So far I have finished 17 crystals of three elements. The table shows their density, density of states near the Fermi level and volume per atom, all calculated with r2SCAN in VASP.

\begin{tabular}{lrrrr}
\hline
crystal & structure & density (g/cm³) & DOS within 0.2 eV of the Fermi level (states/eV per atom) & volume per atom (Å³) \\
\hline
LaNiO3 & cubic perovskite & 7.40 & 0.23 & 11.0 \\
Ni4Si3Ge & Amm2 & 6.91 & 0.28 & 11.8 \\
LuWO4 & Cmmm & 9.26 & 0.42 & 12.6 \\
Mn3PdN & Pm-3m & 7.40 & 0.63 & 12.8 \\
YIrC2 & Amm2 & 9.30 & 0.22 & 13.6 \\
ZrVC2 & R3m & 5.00 & 0.56 & 13.8 \\
HfTaN & P31m & 14.63 & 0.33 & 14.1 \\
CuRhAs & P-62m & 9.33 & 0.41 & 14.3 \\
AlCuAg2 & Cm & 8.40 & 0.26 & 15.1 \\
TiAl6Mo & C2/m & 4.19 & 0.20 & 15.1 \\
TmNiP & half-Heusler & 8.44 & 2.78 & 17.0 \\
InAgAu2 & F-43m & 13.89 & 0.26 & 18.4 \\
InAuO & Cmme & 8.90 & 0.07 & 20.4 \\
Li3MgIn4 & P-4m2 & 4.96 & 0.33 & 21.1 \\
ZnPbSe2 & R-3m & 7.53 & 0.02 & 23.7 \\
Ca2Au2Pb & P4/mbm & 9.03 & 0.38 & 25.1 \\
Ge4SnPb & I-4m2 & 6.15 & 0.09 & 27.7 \\
\hline
\end{tabular}

Among these results, TiAl6Mo has the lowest density (4.19 g/cm³) and HfTaN the highest density (14.63 g/cm³). As far as these results go, there is no clear link between density of states near the Fermi level and density. The 3 crystals that contain gold have a mean density of 10.61 g/cm³, while the others average 7.78 g/cm³.